## Crystals of space group P-6 compared by formation energy and volume per atom

The table lists the formation energy and volume per atom of 6 crystals of space group P-6, calculated with LDA in CP2K 2026.2. The mean atomic mass is obtained from the formula alone and is not an outcome of the calculations.

| crystal | formation energy (eV/atom) | volume per atom (Å³) | mean atomic mass (u) |
|---|---|---|---|
| Ca3Ag3Bi2P | −0.696 | 22.534 | 99.2 |
| Ca3Ag3As2P | −0.863 | 19.551 | 69.4 |
| V3Ga3N8 | −0.775 | 12.623 | 33.9 |
| LaYH6O6 | −2.253 | 8.800 | 23.6 |
| Si3Ge3N8 | −0.978 | 11.028 | 29.6 |
| V3Ga3P8 | −0.016 | 19.226 | 43.6 |

The order of the crystals by mean atomic mass and by volume per atom is identical, without exception. Ca3Ag3Bi2P has the largest volume per atom in the table (22.534 Å³). The smallest volume per atom is found for LaYH6O6 (8.800 Å³). The mean volume per atom is 20.437 Å³ for the 3 crystals that contain phosphorus and 10.817 Å³ for all others.